**The densities of states near the Fermi level of crystals that contain copper**

Calculations with rSCAN, run in VASP, supply the densities of states near the Fermi level of the 10 crystals that contain copper in the table. Before these calculations, the crystal structures had been relaxed with r2SCAN. The formula alone determines the mean atomic mass, so this column is not a calculated result.

```
crystal,mean atomic mass (u),DOS within 0.2 eV of the Fermi level (states/eV per atom)
AlCu3 (Pmmn),54.4,0.308
Al3CuRu2 (Cmmm),57.8,0.304
TaAl3Cu2 (P4mm),64.8,0.431
AlCu2Ag (Pm),65.5,0.271
ZnCu2PbS4 (I-42m),66.0,0.261
In3Ni2Cu (Cmmm),87.6,0.411
In4Cu5Sn (Cm),89.6,0.276
CuAg3Sn2 (Immm),104.1,0.315
CuAu3Sn4 (P2/m),141.2,0.322
CuAu3Sn2 (Immm),148.6,0.314
```

The density of states near the Fermi level ranges from 0.261 states/eV per atom for ZnCu2PbS4 to 0.431 states/eV per atom for TaAl3Cu2. Across the table, the density of states near the Fermi level and the mean atomic mass appear unrelated. The density of states near the Fermi level hardly separates CuAg3Sn2 from CuAu3Sn2, at 0.315 states/eV per atom and 0.314 states/eV per atom, while the mean atomic mass does, at 104.1 u and 148.6 u.